This table covers 10 crystals that contain aluminium. For each crystal it gives transverse speed of sound and elastic constant C33. The values come from PET-MAD-S 1.6+D3(BJ) calculations run in UPET 0.3.1.

```
crystal,structure,transverse speed of sound (km/s),C33 (GPa)
Al2BP2N,P3m1,5.125,319.25
ScAl2F9,P4/mmm,4.684,298.58
Al2InF9,P4/mmm,3.954,293.06
Al5AsN4,I-4,5.275,256.23
GaAlP2,P3m1,3.888,183.71
Al5SbAs3P,R3m,3.207,138.98
ZnAlBS4,I-4,3.449,94.59
AlGaInSb3,P3m1,2.161,94.37
AlGa4Sb5,I-4,2.296,76.27
ZnAlInS4,I-4,2.667,72.01
```

Crystals with a higher transverse speed of sound mostly have a higher elastic constant C33 as well. The tendency does not hold for every pair. For Al5AsN4, the transverse speed of sound is higher than for ScAl2F9 (5.275 km/s and 4.684 km/s), but the elastic constant C33 is lower (256.23 GPa and 298.58 GPa). The elastic constant C33 ranges from 72.01 GPa for ZnAlInS4 to 319.25 GPa for Al2BP2N. Not all of these crystals are known to be makeable. Some exist only on paper, and calculations of this kind do not settle the question.